UPET was used with PET-OMat-S to calculate the maximum shift of a host atom and outward shift of the neighbours of the 13 point defects in crystals that contain gold tabulated below.

| crystal | crystal structure | defect | max. shift of a host atom (Å) | mean outward shift of neighbours (Å) |
|---|---|---|---|---|
| LuAu | CsCl type | Lu vacancy, cell of 31 atoms | 0.20 | 0.18 |
| Li2AuP | P6_3/mmc | Au-on-P antisite, +1.2% biaxial strain in the (0001) plane, cell of 72 atoms | 0.37 | 0.11 |
| ScAuSn | half-Heusler | Sn-on-Sc antisite, cell of 24 atoms | 0.07 | 0.07 |
| Sc3AuRu2 | P4/mmm | Au-on-Ru antisite, cell of 24 atoms | 0.07 | 0.06 |
| Mg2Cu3Au | R-3m | Mg-on-Au antisite, −0.75% biaxial strain in the (0001) plane, cell of 24 atoms | 0.09 | 0.02 |
| AuPt7 | Fm-3m | Au-on-Pt antisite (next to 12 Pt), cell of 32 atoms | 0.02 | 0.02 |
| GaAuGeSe4 | I-4 | Ge-on-Se antisite, cell of 35 atoms | 0.21 | -0.01 |
| Au2Pd | I4/mmm | Pd vacancy, cell of 26 atoms | 0.08 | -0.04 |
| Au2BrCl | I4_1md | Cl-on-Br antisite, −2.4% biaxial strain in the (001) plane, cell of 32 atoms | 0.08 | -0.05 |
| Au | hcp | Au vacancy, cell of 35 atoms | 0.07 | -0.05 |
| CuAu7 | Fm-3m | Au vacancy (next to 12 Au), cell of 31 atoms | 0.06 | -0.06 |
| AuSn | Cmcm | Au vacancy, −1.5% biaxial strain in the (11-20) plane, cell of 31 atoms | 0.22 | -0.13 |
| CrAuO2 | R-3m | O vacancy, cell of 27 atoms | 0.94 | -0.25 |

Sorting by outward shift of the neighbours does not bring the values of maximum shift of a host atom into any recognisable order. The largest outward shift of the neighbours in the table belongs to the Lu vacancy in LuAu (0.18 Å), and the smallest to the O vacancy in CrAuO2 (-0.25 Å).